# Calculated elastic constant C13, elastic constant C12 and volume per atom of crystals that contain aluminium

The table lists the calculated elastic constant C13, elastic constant C12 and volume per atom of 10 crystals that contain aluminium. All values were obtained with PET-MAD-S 1.6 in UPET 0.3.1.

```json
[
  {"crystal": "Al2Te3", "structure": "R-3c", "C13 (GPa)": 39.3, "C12 (GPa)": 48, "volume per atom (Å³)": 27.23},
  {"crystal": "Al3BSb4", "structure": "P-4m2", "C13 (GPa)": 43.0, "C12 (GPa)": 23, "volume per atom (Å³)": 26.44},
  {"crystal": "AlGa2In3As6", "structure": "P3m1", "C13 (GPa)": 30.1, "C12 (GPa)": 43, "volume per atom (Å³)": 25.62},
  {"crystal": "Al4In4SbAs3P4", "structure": "R3m", "C13 (GPa)": 34.8, "C12 (GPa)": 43, "volume per atom (Å³)": 25.07},
  {"crystal": "Al2HgS4", "structure": "I-4", "C13 (GPa)": 36.2, "C12 (GPa)": 29, "volume per atom (Å³)": 22.78},
  {"crystal": "Ti4Al3", "structure": "P6_3/m", "C13 (GPa)": 53.9, "C12 (GPa)": 62, "volume per atom (Å³)": 16.38},
  {"crystal": "TiTaNbAl5", "structure": "P4/mmm", "C13 (GPa)": 82.5, "C12 (GPa)": 131, "volume per atom (Å³)": 16.38},
  {"crystal": "Al2PN", "structure": "R3m", "C13 (GPa)": 70.7, "C12 (GPa)": 60, "volume per atom (Å³)": 14.89},
  {"crystal": "Al4Cu3Pt", "structure": "P4/mmm", "C13 (GPa)": 117.6, "C12 (GPa)": 128, "volume per atom (Å³)": 13.42},
  {"crystal": "Y4AlN5", "structure": "R-3m", "C13 (GPa)": 77.7, "C12 (GPa)": 126, "volume per atom (Å³)": 13.40}
]
```

Ordering the crystals by elastic constant C13 shows that the volume per atom is generally smaller where the elastic constant C13 is higher. Al2Te3 and AlGa2In3As6 depart from this tendency. The elastic constant C13 of Al2Te3 is higher (39.3 GPa against 30.1 GPa), but its volume per atom is larger (27.23 Å³ against 25.62 Å³). Of all entries, Al2Te3 has the largest volume per atom (27.23 Å³) and Y4AlN5 the smallest volume per atom (13.40 Å³). Calculations of this kind do not show whether all of these crystals can be made. Some exist only on paper.